### Calculated gap between filled and empty levels, defect formation energy and outward shift of the neighbours of oxygen vacancies in crystals that contain oxygen

The table lists the gap between filled and empty levels, defect formation energy and outward shift of the neighbours of 9 oxygen vacancies in crystals that contain oxygen, which I calculated with PBE in the unnamed code.

<table>
<tr><th>crystal</th><th>crystal structure</th><th>defect</th><th>gap between filled and empty levels (eV)</th><th>defect formation energy (eV)</th><th>mean outward shift of neighbours (Å)</th></tr>
<tr><td>BaO</td><td>NiAs type</td><td>O vacancy, cell of 35 atoms</td><td>0.4</td><td>0.7</td><td>0.09</td></tr>
<tr><td>ZrHfSi2O8</td><td>Pm</td><td>O vacancy (site 4 of 8), cell of 23 atoms</td><td>1.7</td><td>5.6</td><td>0.09</td></tr>
<tr><td>MgO</td><td>wurtzite</td><td>O vacancy, cell of 47 atoms</td><td>2.0</td><td>6.1</td><td>0.01</td></tr>
<tr><td>Ba2AlSbO6</td><td>P4/mmm</td><td>O vacancy (next to 2 Sb), cell of 29 atoms</td><td>0.1</td><td>3.2</td><td>−0.06</td></tr>
<tr><td>ZnSb2O4</td><td>P4_2/mbc</td><td>O vacancy (next to 2 Sb and 1 Zn), cell of 27 atoms</td><td>1.1</td><td>3.3</td><td>−0.07</td></tr>
<tr><td>Zn3CdO4</td><td>Cm</td><td>O vacancy (site 5 of 8), cell of 31 atoms</td><td>0.5</td><td>3.7</td><td>−0.15</td></tr>
<tr><td>TiO2</td><td>C222_1</td><td>O vacancy (site 1 of 3), cell of 35 atoms</td><td>0.6</td><td>6.0</td><td>−0.15</td></tr>
<tr><td>SiO2</td><td>C2</td><td>O vacancy (site 8 of 8), cell of 23 atoms</td><td>4.6</td><td>5.5</td><td>−0.15</td></tr>
<tr><td>LaCuO2</td><td>R-3m</td><td>O vacancy, cell of 31 atoms</td><td>1.4</td><td>5.1</td><td>−0.27</td></tr>
</table>

In general, where the gap between filled and empty levels is larger, the defect formation energy tends to be higher too. An exception to this tendency: the O vacancy in SiO2 has a gap between filled and empty levels of 4.6 eV, above the 0.6 eV of the O vacancy in TiO2, but its defect formation energy (5.5 eV) is lower than that of the O vacancy in TiO2 (6.0 eV). Of all entries, the O vacancy in SiO2 shows the largest gap between filled and empty levels, at 4.6 eV, while the smallest gap between filled and empty levels belongs to the O vacancy in Ba2AlSbO6, at 0.1 eV. I treat the defects as neutral and give their energies for exchange of atoms with the pure elements.